# Films that contain tellurium: minimum direct gap and ionisation energy

For 8 films that contain tellurium, the minimum direct gap and ionisation energy were calculated with LDA, using SIESTA. The values are given in the table below. Prior to these calculations, all structures were relaxed with r2SCAN.

| crystal | crystal structure | film | minimum direct gap (eV) | ionisation energy (eV) |
|---|---|---|---|---|
| Pb2TeS(11-20) | R-3m | 8.9 Å | 1.230 | 4.76 |
| MgTe(001) | rock salt | 9.0 Å | 1.054 | 5.22 |
| Zn2HgTe3(11-20) | P3m1 | 8.8 Å | 1.419 | 5.37 |
| ZnCdTe2(11-20) | P3m1 | 13.3 Å | 1.451 | 5.44 |
| Pb4TeSeS2(100) | C2/m | 14.0 Å | 1.312 | 5.46 |
| Pb2TeSe(110) | P4mm | 12.7 Å | 0.825 | 4.85 |
| CdHg2Te3(11-20) | P3m1 | 4.6 Å | 1.740 | 5.43 |
| TlAgTe(010) | Pnma | 9.7 Å | 0.979 | 4.63 |

The highest ionisation energy in the table is found for Pb4TeSeS2(100) (5.46 eV), the lowest for TlAgTe(010) (4.63 eV). A larger minimum direct gap tends to go with a higher ionisation energy in this table. CdHg2Te3(11-20) and Pb4TeSeS2(100) run against this tendency. Although CdHg2Te3(11-20) has the larger minimum direct gap (1.740 eV, compared with 1.312 eV for Pb4TeSeS2(100)), its ionisation energy of 5.43 eV is lower than the 5.46 eV of Pb4TeSeS2(100).